The table below lists the maximum atomic spin moment and gap between filled and empty levels of 13 point defects in crystals that contain chlorine. I calculate all values with PBE+D3(BJ) in VASP 6.6.1.

\begin{tabular}{lrrrr}
\hline
crystal & crystal structure & defect & max. spin moment of an atom (μB) & gap between filled and empty levels (eV) \\
\hline
BeCl2 & Ibam & 5\% Se & 0.518 & 1.047 \\
MgCl2 & CdI2 type & Cl vacancy, cell of 26 atoms & 0.034 & 0.853 \\
ScCl3 & R-3 & S-doped, +1.5\% biaxial strain in the (0001) plane, cell of 32 atoms & 0.507 & 0.842 \\
HfCl4 & P2/c & Se-doped, cell of 30 atoms & 0.492 & 0.833 \\
HfNCl & R-3m & N interstitial, +1.6\% biaxial strain in the (0001) plane, cell of 25 atoms & 0.353 & 0.431 \\
AlClO & Pmmn & P-doped, cell of 24 atoms & 0.294 & 0.229 \\
Pb2I3Cl & P3m1 & H interstitial, cell of 37 atoms & 0.100 & 0.191 \\
SbI3Cl8 & P-1 & 16.7\% Se & 0.178 & 0.100 \\
MgZnCl4 & P2/m & Zn vacancy, cell of 23 atoms & 0.276 & 0.000 \\
CrAlCl2O2 & Pmm2 & 25\% N & 2.497 & 0.000 \\
CuCl2 & C2/m & 16.7\% Au & 0.473 & 0.000 \\
LiBiBr2Cl2 & Cmmm & Li vacancy, cell of 23 atoms & 0.096 & 0.000 \\
MnCl2 & P4\_2/nmc & In-doped, cell of 24 atoms & 4.283 & 0.000 \\
\hline
\end{tabular}

Of all the crystals here, In-doped MnCl2 comes out with the largest maximum atomic spin moment (4.283 μB), while the Cl vacancy in MgCl2 has the smallest (0.034 μB). Here the maximum atomic spin moment and the gap between filled and empty levels seem unrelated, at least in any way the table makes clear.